### Calculated Poisson's ratio, bulk modulus and mean nearest-neighbour distance of crystals that contain aluminium

Using VASP 6.6.1 with r2SCAN+rVV10, I calculated the Poisson's ratio, bulk modulus and mean nearest-neighbour distance of 8 crystals that contain aluminium, and these are the values.

```
crystal,structure,Poisson's ratio,bulk modulus (GPa),mean nearest-neighbour distance (Å)
AlGaBiP,Pmm2,0.2651,63.4,2.488
Lu2MgAl,Heusler,0.2242,63.5,3.096
AlGa2SbAs2,P3m1,0.2555,67.1,2.481
Al3SbAs2,I-4m2,0.2653,70.6,2.504
Y6AlGaC2,Fm-3m,0.1725,85.2,2.631
Al2Cu,antifluorite,0.2518,108.1,2.478
YAlGa2N4,P2/m,0.2538,189.4,2.095
YSc2AlN4,P2/m,0.2214,204.7,2.221
```

In general, where the bulk modulus is higher, the mean nearest-neighbour distance tends to be smaller. One exception is Y6AlGaC2: its bulk modulus is higher than that of AlGaBiP (85.2 GPa against 63.4 GPa), yet its mean nearest-neighbour distance is larger (2.631 Å against 2.488 Å).

Some of these crystals exist only on paper, and calculations like these do not tell whether all of them can be made.